## Calculated Debye temperature, bulk modulus and maximum zone-centre phonon frequency without LO shift for crystals of three elements

We calculated the Debye temperature, bulk modulus and maximum zone-centre phonon frequency without LO shift of 12 crystals of three elements with PET-OMat-S, using UPET 0.3.1, and list them in the table.

| crystal | structure | elastic Debye temperature (K) | bulk modulus (GPa) | max. phonon at Γ, no LO shift (cm⁻¹) |
|---|---|---|---|---|
| CsRbBr8 | Pc | 77.5 | 4.5 | 224 |
| RbBiSe2 | R-3m | 184.9 | 31.4 | 148 |
| AgAuPd2 | C2/m | 234.8 | 136.5 | 188 |
| AgPtW2 | Pmm2 | 240.8 | 239.8 | 201 |
| Ge5Te3Se2 | R-3m | 253.0 | 46.0 | 185 |
| AlGaSe3 | C2/m | 288.1 | 54.7 | 314 |
| ScInS2 | P6_3/mmc | 295.2 | 47.9 | 347 |
| Sc2CS | P3m1 | 360.1 | 79.8 | 640 |
| Y2TiGe2 | P4/mbm | 364.1 | 85.0 | 210 |
| Ga2MoB2 | Imm2 | 383.4 | 146.4 | 809 |
| Ni5RhMo2 | Amm2 | 432.9 | 228.5 | 264 |
| AlWC2 | P-6m2 | 472.1 | 223.3 | 694 |

On the whole, the Debye temperature is higher where the maximum zone-centre phonon frequency without LO shift is higher, although the rule is not strict. CsRbBr8 and Ge5Te3Se2 provide a counterexample. The maximum zone-centre phonon frequency without LO shift of CsRbBr8 is higher (224 cm⁻¹ against 185 cm⁻¹), but the Debye temperature of CsRbBr8 is lower (77.5 K against 253.0 K). At 809 cm⁻¹, the maximum zone-centre phonon frequency without LO shift of Ga2MoB2 is the highest in the table. At the other end stands RbBiSe2, whose maximum zone-centre phonon frequency without LO shift of 148 cm⁻¹ is the lowest.